## Calculated ionisation energy, electron affinity and band gap for films that contain nitrogen

For 7 films that contain nitrogen, ionisation energy, electron affinity and band gap were calculated with revPBE using SIESTA and are tabulated below. Geometries come from a prior relaxation with PBE.

| crystal | crystal structure | film | ionisation energy (eV) | electron affinity (eV) | band gap (eV) |
|---|---|---|---|---|---|
| GaN(10-10) | wurtzite | 13.9 Å | 5.420 | 3.82 | 1.60 |
| B2PN(11-20) | R3m | 5.8 Å | 5.279 | 4.07 | 1.21 |
| Ca3BN3(110) | P4/mmm | 10.1 Å | 2.279 | 1.20 | 1.08 |
| Sc4InN5(110) | I4/mmm | 9.1 Å | 3.520 | 2.61 | 0.91 |
| Al3GaPN3(11-20) | P3m1 | 8.3 Å | 4.394 | 3.64 | 0.75 |
| YScInN3(11-20) | P3m1 | 5.0 Å | 3.096 | 2.62 | 0.48 |
| YSc4N5(100) | C2/m | 18.8 Å | 3.293 | 2.96 | 0.33 |

At 5.420 eV, the ionisation energy of GaN(10-10) is the highest ionisation energy in the table. At 2.279 eV, that of Ca3BN3(110) is the lowest ionisation energy. A larger electron affinity tends to go with a higher ionisation energy, with some exceptions. B2PN(11-20) is an exception: its electron affinity is larger than that of GaN(10-10) (4.07 eV against 3.82 eV), yet its ionisation energy is lower (5.279 eV against 5.420 eV). The mean ionisation energy is 3.303 eV among the 3 crystals that contain scandium and 4.343 eV among the others.